## Product of resistivity and mean free path, Drude plasma energy and Fermi velocity for a set of crystals of two elements

The table below gives calculated values of the product of resistivity and mean free path, Drude plasma energy and Fermi velocity for 9 crystals of two elements. All calculations used AM05 as implemented in VASP.

```
crystal  structure  resistivity × mean free path (×10⁻¹⁶ Ω m²)  Drude plasma energy (eV)  mean Fermi velocity (×10⁵ m/s)
AlP2        P6/mmm                                         5.0                     11.71                           12.83
TiN      rock salt                                         6.0                      7.91                            7.31
AlCu     CsCl type                                         9.1                      7.48                            8.85
AlAu2       I4/mmm                                        10.9                      7.44                           11.55
TiN       P6_3/mmc                                         8.5                      5.63                            4.93
MoP        WC type                                        10.8                      5.62                            6.40
AlRh     CsCl type                                        17.0                      4.92                            5.74
YZn      CsCl type                                        10.0                      4.17                            2.90
ZrC      rock salt                                        31.3                      3.18                            5.61
```

At 12.83 ×10⁵ m/s, the Fermi velocity of AlP2 is the highest in the table. That of YZn, 2.90 ×10⁵ m/s, is the lowest. Crystals with a higher Drude plasma energy tend to have a higher Fermi velocity as well. One departure from this trend involves TiN (rock salt) and AlAu2: although the Drude plasma energy of TiN (rock salt) is higher (7.91 eV versus 7.44 eV), its Fermi velocity, 7.31 ×10⁵ m/s, is lower than that of AlAu2, 11.55 ×10⁵ m/s. Averaged over the 4 crystals that contain aluminium, the Fermi velocity is 9.74 ×10⁵ m/s. The remaining ones average 5.43 ×10⁵ m/s.